## Electron affinity, mean nearest-neighbour distance, minimum direct gap and surface energy for a set of films that contain indium

Calculations with r2SCAN in VASP 6.6.1 give the electron affinity, mean nearest-neighbour distance, minimum direct gap and surface energy for each of the 15 films that contain indium in the table.

| crystal | crystal structure | film | electron affinity (eV) | mean nearest-neighbour distance (Å) | minimum direct gap (eV) | surface energy (J/m²) |
|---|---|---|---|---|---|---|
| AlIn2Sb3(010) | Imm2 | 13.6 Å | 3.8 | 2.7353 | 1.15 | 0.463 |
| InAlSb2(11-20) | R3m | 4.5 Å | 3.7 | 2.6727 | 1.67 | 0.436 |
| InAs(11-20) | wurtzite | 6.4 Å | 4.1 | 2.6270 | 1.48 | 0.546 |
| GaIn2SbAs2(010) | Imm2 | 19.3 Å | 4.1 | 2.5568 | 0.64 | 0.591 |
| AlIn2As3(010) | Imm2 | 6.3 Å | 4.4 | 2.5392 | 1.25 | 0.665 |
| InP(11-20) | wurtzite | 8.4 Å | 3.8 | 2.5166 | 1.87 | 0.639 |
| Al2InSbAs2(100) | Imm2 | 8.4 Å | 4.0 | 2.5067 | 1.42 | 0.620 |
| GaInSbP(11-20) | P3m1 | 6.3 Å | 4.6 | 2.4940 | 0.91 | 0.343 |
| AlInAs2(11-20) | R3m | 6.3 Å | 4.7 | 2.4859 | 0.84 | 0.715 |
| InCuSe2(110) | I-42d | 8.2 Å | 4.3 | 2.4172 | 0.90 | 0.415 |
| Al3GaIn2As3P3(010) | Cm | 18.2 Å | 4.0 | 2.4058 | 1.72 | 0.816 |
| Al2InP3(11-20) | P3m1 | 8.0 Å | 4.1 | 2.3624 | 1.89 | 0.861 |
| GaInAsN(11-20) | R3m | 3.6 Å | 3.8 | 2.0851 | 1.94 | -0.011 |
| ScInO3(11-20) | P3m1 | 6.7 Å | 3.0 | 2.0486 | 2.51 | 1.518 |
| LiInO2(110) | I4_1/amd | 6.1 Å | 3.6 | 1.9377 | 2.13 | 1.584 |

The minimum direct gap mostly runs against the electron affinity: crystals with a larger electron affinity generally show a smaller minimum direct gap. An exception can be seen in Al2InP3(11-20) and AlIn2Sb3(010). With an electron affinity of 4.1 eV against 3.8 eV, Al2InP3(11-20) has the larger electron affinity, and still its minimum direct gap is larger: 1.89 eV against 1.15 eV for AlIn2Sb3(010).